This table covers 10 crystals that contain tungsten. For each, it gives the longitudinal speed of sound, Young's modulus, elastic constant C11 and elastic constant C12, calculated with PET-MAD-S 1.6 in UPET.

```
crystal     structure  longitudinal speed of sound (km/s)  Young's modulus (GPa)  C11 (GPa)  C12 (GPa)
W2Mo3N5         P-6m2                                 6.1                 292.63      468.7      188.5
TaNb3WC5          R3m                                 6.5                 343.33      435.5      161.1
WMoSi2Ge2        P4mm                                 6.4                 364.49      346.2      103.8
W2MoSi3Ge3       I4mm                                 6.3                 367.20      343.0      109.8
V3W5            Im-3m                                 4.8                 244.93      339.5      150.7
HfCu2WO6          R-3                                 6.0                 194.72      335.4      185.8
AlWC2            P3m1                                 5.3                 123.80      274.9      159.8
NaScW2O8          I-4                                 4.5                  80.31      179.4       74.0
Ba2MgWSe6       Fm-3m                                 3.9                  65.67       96.9       38.9
Cs2TiWCl6       P-3m1                                 3.1                  35.15       28.9       11.5
```

A trend links the two properties. When the longitudinal speed of sound is higher, the Young's modulus is usually higher as well. TaNb3WC5 and W2MoSi3Ge3 go against this trend. The longitudinal speed of sound of TaNb3WC5 is higher (6.5 km/s against 6.3 km/s). Yet its Young's modulus is lower: 343.33 GPa against 367.20 GPa. On average, the longitudinal speed of sound is 6.3 km/s for the 3 crystals that contain molybdenum. For the rest, it is 4.9 km/s. The highest longitudinal speed of sound in the table belongs to TaNb3WC5 (6.5 km/s). The lowest longitudinal speed of sound belongs to Cs2TiWCl6 (3.1 km/s).